Below you will find density and lattice parameter c of 8 crystals of space group I4mm that contain tungsten. The numbers come from vdW-DF-cx calculations run in SIESTA. Keep in mind that the mean atomic mass is taken from the formula rather than calculated.

```
crystal  density (g/cm³)  mean atomic mass (u)    c (Å)
TiCu4W3           12.745                 106.7  11.0536
Ti3Cu4W            8.762                  72.7  11.5614
HfWO5              5.466                  63.2   9.5423
WSnO5              4.788                  54.6   9.2695
WMoO5              4.872                  51.4   8.8641
NbWO5              4.629                  51.0   9.1977
TiWO5              4.226                  44.5   9.1771
WSiO5              4.624                  41.7   8.5342
```

The lattice parameter c is largest for Ti3Cu4W, at 11.5614 Å, and smallest for WSiO5, at 8.5342 Å. In most cases a larger lattice parameter c goes along with a higher mean atomic mass. Ti3Cu4W and TiCu4W3 are a case where it does not hold. Ti3Cu4W has 11.5614 Å for lattice parameter c and TiCu4W3 has 11.0536 Å, yet the mean atomic mass of Ti3Cu4W is lower, at 72.7 u against 106.7 u.